Poisson's ratio and electronic permittivity of crystals that contain aluminium

The table lists the Poisson's ratio and electronic permittivity of 18 crystals that contain aluminium. All values were calculated with PBEsol in VASP.

| crystal | structure | Poisson's ratio | electronic relative permittivity |
|---|---|---|---|
| MgAl4PbO8 | F-43m | 0.38 | 4.1 |
| NaMg2AlSe4 | I-42m | 0.37 | 4.8 |
| Sc2AlGaS6 | R3 | 0.36 | 9.1 |
| AlIn2F9 | P-3m1 | 0.32 | 2.1 |
| Mg2ZnAl3Sb3Te3 | Cm | 0.31 | 9.3 |
| Zn2AlGa2InO8 | C2/m | 0.30 | 4.2 |
| InAlN2 | I-42d | 0.29 | 6.2 |
| Al6As5P | Cm | 0.27 | 9.3 |
| Al3InO6 | R3 | 0.27 | 3.7 |
| Al5B3N8 | Pm | 0.26 | 4.9 |
| Al2GaAsP2 | Cm | 0.26 | 9.6 |
| Al4GaAs5 | I-4 | 0.26 | 10.2 |
| AlB2BiO6 | C2 | 0.26 | 3.1 |
| Ba2TaAlO6 | Fm-3m | 0.25 | 4.7 |
| K2NaAlF6 | Fm-3m | 0.25 | 2.0 |
| ScAlO3 | cubic perovskite | 0.24 | 6.6 |
| YAl4N5 | I4/m | 0.23 | 6.4 |
| AlGaS3 | Cc | 0.22 | 5.7 |

No consistent relation between the Poisson's ratio and the electronic permittivity appears in this set.